## The mean nearest-neighbour distance and density of states near the Fermi level of crystals of space group P3m1 that contain nitrogen as calculated

For 8 crystals of space group P3m1 that contain nitrogen, the following table gives the mean nearest-neighbour distance and density of states near the Fermi level. These values come from calculations with PBEsol, carried out in SIESTA.

| crystal | mean nearest-neighbour distance (Å) | DOS within 0.2 eV of the Fermi level (states/eV per atom) |
|---|---|---|
| AlIn2As2N | 2.2860 | 0.1 |
| Ga3AsN2 | 2.0398 | 0.1 |
| In3AsN2 | 2.2522 | 0.2 |
| Al3AsN2 | 1.9954 | 0.2 |
| NbCr2CN2 | 2.0560 | 0.3 |
| HfMoCN | 2.2030 | 0.4 |
| TiNb2MoN4 | 2.1681 | 0.4 |
| ZrTiMoN3 | 2.1559 | 0.5 |

AlIn2As2N stands out with a mean nearest-neighbour distance of 2.2860 Å, the largest in the table, while the mean nearest-neighbour distance of Al3AsN2, at 1.9954 Å, is the smallest. The density of states near the Fermi level does not appear to follow the mean nearest-neighbour distance in any clear way for these crystals. Along Al3AsN2 1.9954 Å, Ga3AsN2 2.0398 Å, In3AsN2 2.2522 Å, where only one element changes down its group, the mean nearest-neighbour distance increases from each crystal to the next.